# Tabulated band gaps of crystals of space group I4/mcm

For 14 crystals of space group I4/mcm, the band gaps were calculated with HSE06@PBE in GPAW 26.7.0. The values are collected in the following table. The crystal structures used in these calculations had previously been relaxed with PBE. Unlike the other columns, the mean atomic mass is obtained from the formula rather than from the calculations.

| crystal | band gap (eV) | mean atomic mass (u) |
|---|---|---|
| KGaF4 | 6.9 | 31 |
| YAlO3 | 5.5 | 33 |
| MgSnO3 | 2.9 | 38 |
| LuAlO3 | 5.9 | 50 |
| SrSnO3 | 3.0 | 51 |
| KTlF4 | 4.2 | 53 |
| BaZrO3 | 5.0 | 55 |
| AgAuF4 | 3.2 | 63 |
| GaBiO3 | 2.5 | 65 |
| PbZrO3 | 3.2 | 69 |
| CsBa2Br5 | 5.6 | 101 |
| GaTlSe2 | 1.0 | 108 |
| InTlSe2 | 1.2 | 119 |
| InTlTe2 | 1.0 | 144 |

- LuAlO3 and SrSnO3 differ little in mean atomic mass (50 u and 51 u) but markedly in band gap (5.9 eV and 3.0 eV).
- A crystal with a higher mean atomic mass usually has a smaller band gap, with some exceptions.
- The comparison of CsBa2Br5 with MgSnO3 departs from the trend: the mean atomic mass is 101 u for CsBa2Br5 and 38 u for MgSnO3, but the band gap is 5.6 eV and 2.9 eV, so CsBa2Br5 has the larger value.
- The mean band gap is 1.9 eV among the 4 crystals that contain thallium and 4.4 eV among the others.